SIESTA calculations at the PBE level gave the formation energy and mean nearest-neighbour distance of the 12 crystals that contain copper listed here.

| crystal | formation energy (eV/atom) | mean nearest-neighbour distance (Å) |
|---|---|---|
| LiCuO4 (Amm2) | -0.202 | 1.875 |
| InCu7O4 (C2/m) | -0.390 | 1.913 |
| Li2CuO2 (Immm) | -1.387 | 1.964 |
| Mg4CuO5 (I4/mmm) | -2.299 | 2.126 |
| Cu2ZnSnS4 (I-4) | -0.512 | 2.348 |
| TlCu4S3 (P4/mmm) | -0.259 | 2.476 |
| Cu4AgPt (Pm) | -0.025 | 2.578 |
| Cu5W (R-3c) | 0.335 | 2.583 |
| CuW (P4/nmm) | 0.359 | 2.598 |
| NbCu2Ir (P4/mmm) | -0.036 | 2.636 |
| CuBi (NiAs type) | 0.182 | 2.735 |
| Li3Cu (Cu3Au type) | 0.036 | 2.775 |

Crystals with a higher formation energy mostly have a larger mean nearest-neighbour distance. One exception: LiCuO4 has a higher formation energy than Mg4CuO5 (-0.202 eV/atom against -2.299 eV/atom), while its mean nearest-neighbour distance is smaller (1.875 Å against 2.126 Å). The tendency also fails for CuW and Li3Cu. Although the formation energy of CuW is higher (0.359 eV/atom against 0.036 eV/atom), its mean nearest-neighbour distance is smaller (2.598 Å against 2.775 Å for Li3Cu). The mean nearest-neighbour distance is largest for Li3Cu (2.775 Å) and smallest for LiCuO4 (1.875 Å).